## Calculated values of lattice parameter a and Young's modulus for crystals with the Heusler structure that contain cobalt

I ran PET-OMat-S calculations in UPET 0.3.1 for 9 crystals with the Heusler structure that contain cobalt, and the table gives the lattice parameter a and Young's modulus that came out of them.

| crystal | a (Å) | Young's modulus (GPa) |
|---|---|---|
| TaCo2Ag | 6.035 | 150.1 |
| FeCo2Sn | 5.988 | 124.4 |
| AlCo2Mo | 5.885 | 121.8 |
| FeCo2Ge | 5.736 | 167.9 |
| MnCo2Ge | 5.736 | 234.5 |
| AlGaCo2 | 5.730 | 204.4 |
| GaFeCo2 | 5.720 | 223.4 |
| FeCo2Si | 5.618 | 177.1 |
| TiBeCo2 | 5.583 | 257.9 |

On the whole, the Young's modulus is lower where the lattice parameter a is larger, though not in every case. MnCo2Ge and FeCo2Si go against this: with 5.736 Å against 5.618 Å, MnCo2Ge has the larger lattice parameter a, while its Young's modulus (234.5 GPa) is higher than that of FeCo2Si (177.1 GPa). I find the highest Young's modulus for TiBeCo2, 257.9 GPa, and the lowest for AlCo2Mo, 121.8 GPa.